Computed density of states near the Fermi level and formation energy for crystals that contain niobium

This table gives calculated density of states near the Fermi level and formation energy for 7 crystals that contain niobium. The calculations used PBEsol and were run in SIESTA. The mean atomic mass is not a calculated result. It follows from the formula.

| crystal | mean atomic mass (u) | DOS within 0.2 eV of the Fermi level (states/eV per atom) | formation energy (eV/atom) |
|---|---|---|---|
| SrCaNb2O6 (Fm-3m) | 40.95 | 0.239 | −3.013 |
| NbWO5 (I4mm) | 50.96 | 0.267 | −2.272 |
| NbGe2 (I4/mmm) | 79.39 | 0.310 | −0.352 |
| TiNbCN (P-6m2) | 41.70 | 0.450 | −1.123 |
| NbMo (P2/m) | 94.43 | 0.612 | −0.071 |
| Rb2NbCl6 (Fm-3m) | 52.95 | 0.818 | −1.982 |
| NbV2Al (Ama2) | 55.44 | 1.542 | −0.121 |

Of all entries, NbMo has the highest formation energy (−0.071 eV/atom) and SrCaNb2O6 the lowest formation energy (−3.013 eV/atom). There is a clear tendency here. Where the mean atomic mass is higher, the formation energy is usually higher too. NbWO5 and TiNbCN go against this. NbWO5 has the higher mean atomic mass (50.96 u against 41.70 u), yet its formation energy is lower (−2.272 eV/atom against −1.123 eV/atom). The mean atomic mass of SrCaNb2O6 (40.95 u) is close to that of TiNbCN (41.70 u). Their formation energy, however, differs clearly, at −3.013 eV/atom against −1.123 eV/atom.